This table gives calculated values, not measured ones: the density and volume per atom of 7 crystals that contain silicon, obtained with LDA in CP2K. We take the mean atomic mass from the formula, not from the calculations.

| crystal | density (g/cm³) | mean atomic mass (u) | volume per atom (Å³) |
|---|---|---|---|
| CaAlSiH (P3m1) | 2.464 | 24 | 16.197 |
| Si11Pb (P3m1) | 3.452 | 43 | 20.689 |
| Si6GeSn (P3m1) | 3.512 | 45 | 21.270 |
| Si9Pb (I-4m2) | 3.647 | 46 | 20.946 |
| SiGe2Sn (I-42d) | 5.142 | 73 | 23.579 |
| Si3Sn5 (P-43m) | 5.114 | 85 | 27.512 |
| Si3Ge6SnPb2 (Cm) | 6.015 | 88 | 24.230 |

Where the density is higher, the mean atomic mass is mostly higher too. SiGe2Sn departs from this tendency: its density is higher than that of Si3Sn5 (5.142 g/cm³ against 5.114 g/cm³), yet its mean atomic mass is lower (73 u against 85 u).

Averaged over the 4 crystals that contain tin, the density is 4.946 g/cm³, compared with 3.188 g/cm³ for the rest. The density ranges from 2.464 g/cm³ for CaAlSiH to 6.015 g/cm³ for Si3Ge6SnPb2.

Measured volumes are usually slightly larger than those from LDA, so LDA densities are usually slightly too high.